Results for crystals of three elements: minimum direct gap, effective electron mass and effective hole mass

Below are 10 crystals of three elements with their minimum direct gap, effective electron mass and effective hole mass. All values were calculated with LAK using VASP 6.6.1. The crystal structures were relaxed with PBE+D3(BJ) before these calculations.

\begin{tabular}{lrrrr}
\hline
crystal & structure & minimum direct gap (eV) & electron mass (mₑ) & hole mass (mₑ) \\
\hline
In2SeS & P-3m1 & 1.34 & 0.2 & 0.3 \\
ZnSnO2 & I4mm & 1.72 & 0.2 & 0.5 \\
BiSb3S6 & R3m & 0.70 & 0.3 & 0.3 \\
MgSn3O4 & Amm2 & 2.55 & 0.3 & 0.8 \\
AlB7P8 & Imm2 & 0.80 & 0.3 & 0.4 \\
Sn3Se2S4 & P3m1 & 1.76 & 0.4 & 0.8 \\
WSeS & R3m & 2.01 & 0.5 & 0.6 \\
W3MoSe8 & P-6m2 & 1.42 & 0.5 & 0.8 \\
MoSeS & R3m & 1.82 & 0.6 & 0.7 \\
SiPbCl6 & C2 & 4.22 & 1.4 & 2.2 \\
\hline
\end{tabular}

The effective hole mass and the effective electron mass mostly move together, so a larger effective hole mass usually means a larger effective electron mass. Compare MgSn3O4 with WSeS. Although the effective hole mass of MgSn3O4 is larger (0.8 mₑ against 0.6 mₑ), its effective electron mass is smaller, at 0.3 mₑ against 0.5 mₑ.